Crystals that contain oxygen, calculated band gap, density and mean nearest-neighbour distance

For 10 crystals that contain oxygen, we calculated the band gap, density and mean nearest-neighbour distance with PBEsol, using SIESTA. The results are collected in the table below. Not every crystal here is known to be makeable. Calculations of this kind cannot show that, and some of these crystals exist only on paper.

| crystal | structure | band gap (eV) | density (g/cm³) | mean nearest-neighbour distance (Å) |
|---|---|---|---|---|
| Ca4Sb2O | I4/mmm | 0.88 | 3.995 | 2.655 |
| ZrSn2PbO6 | P4/mmm | 1.18 | 7.136 | 2.245 |
| BaSrZr2O6 | Cmmm | 3.06 | 5.840 | 2.219 |
| BaTiO3 | Pm | 2.03 | 6.060 | 2.076 |
| TaClO2 | P4/mmm | 1.01 | 5.655 | 2.059 |
| Li2TaNbO6 | P4/m | 1.90 | 5.644 | 2.049 |
| LaWO4 | Cmmm | 0.00 | 7.492 | 2.026 |
| PdO2 | rutile | 0.00 | 7.138 | 1.965 |
| Fe2Ni2O | Cmmm | 0.00 | 7.724 | 1.965 |
| HfNbV2O8 | Pmmm | 0.00 | 6.338 | 1.964 |

The band gap and the mean nearest-neighbour distance broadly follow each other in this table: where one is larger, the other is mostly larger. An example that does not fit is BaTiO3, whose band gap (2.03 eV) is larger than that of Ca4Sb2O (0.88 eV), although its mean nearest-neighbour distance (2.076 Å) is smaller than that of Ca4Sb2O (2.655 Å).